Band gap, ionisation energy and surface energy of films that contain copper

The band gap, ionisation energy and surface energy were calculated for 10 films that contain copper. The method is PBEsol. The program is VASP.

| crystal | crystal structure | film | band gap (eV) | ionisation energy (eV) | surface energy (J/m²) |
|---|---|---|---|---|---|
| KCu3S2(100) | C2/m | 19.8 Å | 0.32 | 3.460 | 0.53 |
| Na3Cu2F5(110) | I4/mmm | 4.8 Å | 0.98 | 4.097 | 0.09 |
| ScAlCu2O4(010) | C2/m | 7.6 Å | 1.95 | 4.362 | 1.06 |
| LuZnCuAs2(11-20) | P3m1 | 4.0 Å | 1.13 | 4.590 | 0.81 |
| Ga2InCuO4(11-20) | P-6m2 | 4.5 Å | 0.37 | 4.590 | 1.20 |
| AlGaCu2O4(11-20) | P-3m1 | 4.4 Å | 0.88 | 4.721 | 1.33 |
| YIn2Cu3O6(010) | C2/m | 5.1 Å | 0.88 | 4.790 | 0.94 |
| InCuSe2(11-20) | R3m | 6.1 Å | 0.24 | 4.857 | 0.38 |
| GaCuTeSe(010) | Cc | 8.2 Å | 1.01 | 5.032 | 0.39 |
| CuAgBrCl(11-20) | P3m1 | 4.0 Å | 1.49 | 5.125 | 0.12 |

There is no clear link between the surface energy and the ionisation energy here.